We calculated the band gaps of 17 crystals of space group Pm with PBEsol+D3(BJ) in GPAW 26.7.0. The table collects the results. Structural relaxation was carried out beforehand with r2SCAN. Mean atomic masses are obtained from the formulas alone and are not results of the calculations.

| crystal | mean atomic mass (u) | band gap (eV) |
|---|---|---|
| Sb3As5Te6 | 108 | 0.000 |
| ZnGa2In2CdO8 | 48 | 0.860 |
| Ga4Sb2AsP | 79 | 0.000 |
| K2GeSnCl6 | 48 | 3.005 |
| Bi2SbAs5Te6 | 120 | 0.000 |
| ZnPb3SeS3 | 108 | 0.896 |
| Al4Sb2AsP | 57 | 0.389 |
| ZnCd3TeSe2S | 90 | 0.292 |
| MgZn3Se3S | 61 | 1.491 |
| Al3GaSb2As2 | 68 | 0.321 |
| Bi3As5Te6 | 126 | 0.000 |
| Zn5HgSe6 | 83 | 0.564 |
| SiGe5N8 | 36 | 2.503 |
| Zn2SeS | 60 | 1.415 |
| MgZnO2 | 30 | 1.899 |
| Al2Tl2SbAsP2 | 90 | 0.000 |
| In4Sb2AsP | 101 | 0.000 |

As a tendency, a lower mean atomic mass is found together with a larger band gap. Compared with Ga4Sb2AsP, ZnPb3SeS3 has the larger band gap (0.896 eV against 0.000 eV), yet its mean atomic mass is higher, at 108 u against 79 u. Crystals that contain arsenic (8 in the table) average 0.089 eV in band gap, the others 1.436 eV.